# Minimum optical phonon frequency, Poisson's ratio and mean nearest-neighbour distance for a set of crystals of space group Cm that contain tellurium

This table gives the minimum optical phonon frequency, Poisson's ratio and mean nearest-neighbour distance for 9 crystals of space group Cm that contain tellurium. The values come from calculations with PET-MAD-S 1.6+D3(BJ), done in UPET 0.3.1.

```
crystal       min. optical phonon at Γ (cm⁻¹)  Poisson's ratio  mean nearest-neighbour distance (Å)
Mo5Te2Se8                                45.8           0.1965                                 2.55
WMoTe2S2                                 88.5           0.2042                                 2.51
Ga5InTe6                                 42.7           0.2340                                 2.58
Ga3In3Te2Se4                             40.6           0.2565                                 2.55
BiSb3Te3Se3                              37.1           0.2617                                 2.86
Sb4Te4SeS                                35.1           0.2619                                 2.88
In3TeSeS                                 34.7           0.2686                                 2.62
AlIn7Te8                                 16.5           0.2690                                 2.77
In2BiSbTe6                               34.7           0.3186                                 2.96
```

- The Poisson's ratio ranges from 0.1965 for Mo5Te2Se8 to 0.3186 for In2BiSbTe6.
- The Poisson's ratio and the minimum optical phonon frequency tend to move in opposite directions. Where the Poisson's ratio is higher, the minimum optical phonon frequency is mostly lower.
- WMoTe2S2 and Mo5Te2Se8 go against this tendency. The Poisson's ratio of WMoTe2S2 is higher, 0.2042 against 0.1965. Yet its minimum optical phonon frequency is higher, 88.5 cm⁻¹ against 45.8 cm⁻¹.
- The Poisson's ratio averages 0.2807 over the 3 crystals that contain antimony. Over the rest it averages 0.2381.